Here we collect 8 crystals with the zinc-blende structure together with their lattice parameter a and Fermi velocity. Every value was calculated with rSCAN, using GPAW 26.7.0.

| crystal | a (Å) | mean Fermi velocity (×10⁵ m/s) |
|---|---|---|
| NiO | 4.441 | 2.035 |
| CuO | 4.475 | 2.866 |
| WN | 4.632 | 5.023 |
| CoSi | 5.060 | 6.014 |
| PtGe | 5.566 | 9.862 |
| GaGe | 5.726 | 7.808 |
| InGe | 6.135 | 7.160 |
| BiSb | 7.108 | 5.482 |

Of all the crystals in the table, PtGe has the highest Fermi velocity, 9.862 ×10⁵ m/s, and NiO the lowest, 2.035 ×10⁵ m/s. As a rule of thumb, a higher Fermi velocity goes with a larger lattice parameter a in this table, with some exceptions. PtGe and BiSb go against this. Although PtGe has the higher Fermi velocity of the two (9.862 ×10⁵ m/s and 5.482 ×10⁵ m/s), its lattice parameter a of 5.566 Å is smaller than the 7.108 Å of BiSb.